This entry gives the calculated volume per atom and minimum direct gap for 20 crystals that contain sodium, obtained with SCAN in GPAW 26.7.0. The calculations do not produce the mean atomic mass. The formula alone determines it.

```
crystal,structure,mean atomic mass (u),volume per atom (Å³),minimum direct gap (eV)
KNa2Sb,Heusler,52,28.44,1.35
NaGaS2,I-42d,39,22.81,3.19
Na3ScF6,Fm-3m,23,14.07,6.55
NaNbN2,R-3m,36,11.85,1.68
Cs2NaBiBr6,Fm-3m,98,37.18,3.48
NaS,P-62m,28,22.15,2.03
NaBr,rock salt,51,26.04,4.99
KNaSe,half-Heusler,47,31.86,2.58
NaSbN2,R-3m,43,12.44,2.50
Na3P,P6_3/mmc,25,22.94,0.98
KNa2P,Heusler,29,22.88,1.68
KNa2Bi,Heusler,74,30.23,0.37
Na3InF6,Fm-3m,30,14.69,5.67
Na3AuO,Pm-3m,56,18.61,1.34
NaH,rock salt,12,13.64,5.24
NaI,rock salt,75,33.34,4.42
KNa2As,Heusler,40,24.49,1.20
Na3Sb,Fm-3m,48,25.77,1.02
NaCl,rock salt,29,21.71,5.97
Na3GaF6,Fm-3m,25,12.99,6.35
```

In most pairs of crystals, the one with the higher mean atomic mass also has the larger volume per atom. One exception involves NaSbN2 and Na3P. The mean atomic mass of NaSbN2 (43 u) exceeds that of Na3P (25 u), while its volume per atom (12.44 Å³) is smaller than that of Na3P (22.94 Å³).

Cs2NaBiBr6 shows the largest volume per atom in the table, at 37.18 Å³, while NaNbN2 shows the smallest volume per atom, at 11.85 Å³. In the series NaCl 21.71 Å³, NaBr 26.04 Å³, NaI 33.34 Å³, one element moves down its group of the periodic table, and the volume per atom rises at each step. A mean volume per atom of 13.92 Å³ holds for the 3 crystals that contain fluorine, against 23.90 Å³ for the rest.